Table of mean nearest-neighbour distances for crystals that contain carbon

For 11 crystals that contain carbon, the mean nearest-neighbour distances were calculated with MS2 in GPAW 26.7.0. The results follow. Unlike the other columns, the mean atomic mass requires no calculation, only the formula.

```
crystal        structure  mean nearest-neighbour distance (Å)  mean atomic mass (u)
LiTlC       half-Heusler                                2.394                    74
LiInC       half-Heusler                                2.326                    45
In4SeC2S             I-4                                2.298                    74
Ge5C                P3m1                                2.227                    63
HfC               P6_3mc                                2.176                    95
Si3Ge2SnC2            Cm                                2.073                    47
SiC            rock salt                                2.017                    20
MnRh3B2C2          P-6m2                                1.986                    51
SiC               P6_3mc                                1.888                    20
SiC3               P-4m2                                1.690                    16
BC2N              P222_1                                1.546                    12
```

Where the mean nearest-neighbour distance is larger, the mean atomic mass is mostly higher too. The trend does not hold for LiInC against HfC. Although LiInC has a larger mean nearest-neighbour distance, 2.326 Å compared with 2.176 Å, its mean atomic mass of 45 u is lower than the 95 u of HfC.